Listed below are 9 crystals of three elements together with their bulk modulus and heat capacity at 300 K. These quantities were computed at the PBEsol level, and VASP 6.6.1 was used for all calculations.

| crystal | bulk modulus (GPa) | isobaric heat capacity at 300 K (J/(K·mol of atoms)) |
|---|---|---|
| RbKCl2 (P4/mmm) | 17.6 | 25.8 |
| Cs2RbCl3 (P-3m1) | 19.1 | 27.2 |
| CsBiSe2 (R-3m) | 35.0 | 25.1 |
| SrWS4 (I4_1/a) | 37.9 | 23.0 |
| ZnHgS2 (P3m1) | 66.4 | 23.1 |
| InAlN2 (Cm) | 164.6 | 17.7 |
| ScAlN2 (P4/mmm) | 226.9 | 19.0 |
| TaNbC2 (P-3m1) | 302.5 | 19.8 |
| TaNbC2 (P4/mmm) | 336.2 | 18.6 |

Among the crystals considered, TaNbC2 (P4/mmm) has the highest bulk modulus, at 336.2 GPa, while the lowest bulk modulus, 17.6 GPa, is obtained for RbKCl2. In most cases, the heat capacity at 300 K is lower where the bulk modulus is higher. An exception is found for TaNbC2 (P-3m1) and InAlN2. The bulk modulus of TaNbC2 (P-3m1) is higher (302.5 GPa against 164.6 GPa), yet its heat capacity at 300 K is higher (19.8 J/(K·mol of atoms) against 17.7 J/(K·mol of atoms)).